We calculated band gaps for 14 crystals that contain oxygen with rSCAN, using GPAW, and put the results in the table below. The atomic positions and cells were relaxed with PBE first. The mean atomic mass follows directly from the chemical formula, so no calculation was needed for it.

| crystal | structure | mean atomic mass (u) | band gap (eV) |
|---|---|---|---|
| SiO2 | P4_12_12 | 20 | 6.16 |
| TiCO4 | I4_1/amd | 21 | 2.45 |
| Na2SO | P31m | 24 | 1.43 |
| Ca2ZrTiO6 | Pmm2 | 32 | 3.41 |
| ZnFe5O8 | F-43m | 34 | 0.00 |
| AlInCu2O4 | P-3m1 | 42 | 0.87 |
| SiSn3O8 | Pmmm | 43 | 1.48 |
| RuO2 | rutile | 44 | 0.00 |
| WMoO6 | P4mm | 47 | 0.42 |
| W3TeO12 | Pmmm | 54 | 1.49 |
| CuAgO | half-Heusler | 62 | 0.00 |
| CdO | rock salt | 64 | 0.00 |
| AgAuO | half-Heusler | 107 | 0.00 |
| InAuO | P4/mmm | 109 | 0.00 |

Crystals with a larger band gap mostly have a lower mean atomic mass. One exception is W3TeO12 against ZnFe5O8: W3TeO12 has the larger band gap (1.49 eV versus 0.00 eV), but its mean atomic mass is higher, 54 u versus 34 u.